Table of minimum direct gaps for crystals that contain chlorine

I have now computed minimum direct gaps for 10 crystals that contain chlorine with G0W0@LDA, running ABINIT, and the results are collected in the following table. All structures were relaxed beforehand with PBEsol, and I kept them fixed for the calculations reported here. I list the mean atomic mass for reference. It comes from the chemical formula, not from the calculations.

```
crystal  structure  mean atomic mass (u)  minimum direct gap (eV)
CsRbICl       P4mm                  95.2                      6.4
Rb2BrCl     P4/mmm                  71.6                      6.8
NaCl     rock salt                  29.2                      8.1
KCl      rock salt                  37.3                      8.2
LiCl     rock salt                  21.2                      9.2
BaCl2     fluorite                  69.4                      8.0
AgCl     CsCl type                  71.7                      3.8
K2NaCl3      P-3m1                  34.6                      8.0
PbClF       P4/nmm                  87.2                      5.5
SrClF       P4/nmm                  47.4                      8.9
```

I see a general tendency for a larger minimum direct gap to go with a lower mean atomic mass. The trend fails for CsRbICl and AgCl. CsRbICl leads in minimum direct gap, 6.4 eV to 3.8 eV, and yet its mean atomic mass of 95.2 u is higher than the 71.7 u of AgCl.